Below are 14 crystals that contain aluminium. For each one, UPET calculations at the PET-OMAD-S level give the Young's modulus, minimum optical phonon frequency, formation energy and maximum zone-centre phonon frequency without LO shift shown.

| crystal | Young's modulus (GPa) | min. optical phonon at Γ (cm⁻¹) | formation energy (eV/atom) | max. phonon at Γ, no LO shift (cm⁻¹) |
|---|---|---|---|---|
| AlBPN (P3m1) | 252.5 | 169 | −0.80 | 823.7 |
| NbAl2Ru (I-4m2) | 148.5 | 140 | −0.35 | 369.5 |
| Ti2NbAl12Mo (Pmmm) | 197.7 | 138 | −0.38 | 358.2 |
| HfAl2Ru (F-43m) | 83.5 | 134 | −0.44 | 317.1 |
| Al6AsN5 (Pm) | 229.6 | 113 | −1.07 | 749.3 |
| BaMgAl3 (I-4m2) | 77.1 | 108 | −0.17 | 318.9 |
| BaAl2 (P4/nmm) | 54.8 | 80 | −0.24 | 279.6 |
| Al2InSb2As (Imm2) | 67.8 | 51 | −0.16 | 331.7 |
| Na4AlAgSn2 (C2/m) | 34.4 | 50 | −0.13 | 347.0 |
| Ta6AlGeC4 (P-6m2) | 285.1 | 50 | −0.61 | 645.7 |
| ScAl2BiN4 (R-3m) | 295.2 | 49 | −0.85 | 666.7 |
| Al6Sb5As (Pm) | 74.6 | 46 | −0.16 | 342.0 |
| AlTlHgTe4 (I-4) | 35.0 | 34 | −0.21 | 313.3 |
| YAlIn2N4 (P2/m) | 235.0 | −111 | −0.59 | 626.9 |

The Young's modulus ranges from 34.4 GPa for Na4AlAgSn2 up to 295.2 GPa for ScAl2BiN4. In general, a higher Young's modulus goes with a lower formation energy in this table.

Compare Ta6AlGeC4 and Al6AsN5: the Young's modulus is 285.1 GPa for Ta6AlGeC4 and 229.6 GPa for Al6AsN5, while the formation energy is −0.61 eV/atom and −1.07 eV/atom. So Ta6AlGeC4 has the higher Young's modulus but a higher formation energy. The mean Young's modulus is 253.1 GPa for the 4 crystals that contain nitrogen and 105.8 GPa for the rest.

Look for negative values in the frequency column. The table lists imaginary frequencies as negative numbers, and any such entry means that the structure is unstable in this form.